Calculated density and lattice parameter a of crystals of space group P31m that contain selenium

The table below lists the density and lattice parameter a of 6 crystals of space group P31m that contain selenium, all calculated with LDA in the unnamed plane-wave code.

```
crystal      density (g/cm³)   a (Å)
MgZn3Hg2Se6              6.3  7.0270
MgZn3Pb2Se6              5.8  7.0061
MgZn3Cd2Se6              5.3  7.0209
MgZn3Sn2Se6              5.0  6.8897
MgZn3Be2Se6              4.9  6.6810
Mg2Zn3CdSe6              4.9  6.9990
```

The lattice parameter a tends to follow the density. Crystals whose density is higher mostly show a larger lattice parameter a, though not in every case. Exceptions exist, and MgZn3Pb2Se6 and MgZn3Cd2Se6 provide one. Although MgZn3Pb2Se6 has the higher density of the two, 5.8 g/cm³ against 5.3 g/cm³, its lattice parameter a of 7.0061 Å is smaller than that of MgZn3Cd2Se6, 7.0209 Å. The largest lattice parameter a in the table belongs to MgZn3Hg2Se6 (7.0270 Å), the smallest to MgZn3Be2Se6 (6.6810 Å). It should be kept in mind that such calculations say nothing about whether each of these crystals can actually be made. Some of them exist only on paper.